**Density of states near the Fermi level and Fermi velocity across elemental crystals**

Tabulated are calculated density of states near the Fermi level and Fermi velocity (r2SCAN, Quantum ESPRESSO) for 13 elemental crystals. Structures were relaxed beforehand with PBE.

```
crystal  structure  DOS within 0.2 eV of the Fermi level (states/eV per atom)  mean Fermi velocity (×10⁵ m/s)
Pd        P6_3/mmc                                                        2.1                            2.31
Pd             fcc                                                        2.1                            2.83
Cr             fcc                                                        1.7                            3.20
V              bcc                                                        1.6                            4.10
Nb             fcc                                                        1.3                            5.26
Rh             fcc                                                        1.3                            6.06
Ta             fcc                                                        1.2                            5.57
Ca             fcc                                                        1.1                            4.66
Ir             fcc                                                        0.9                            8.09
Fe             bcc                                                        0.7                            5.08
Fe             fcc                                                        0.7                            4.96
W              bcc                                                        0.4                            8.15
Cu             fcc                                                        0.3                           11.64
```

Where the density of states near the Fermi level is higher, the Fermi velocity is usually lower. One departure: Rh exceeds Fe (fcc) in density of states near the Fermi level (1.3 states/eV per atom against 0.7 states/eV per atom), while its Fermi velocity of 6.06 ×10⁵ m/s is higher than the 4.96 ×10⁵ m/s of Fe (fcc). The Fermi velocity is highest for Cu, at 11.64 ×10⁵ m/s, and lowest for Pd (P6_3/mmc), at 2.31 ×10⁵ m/s.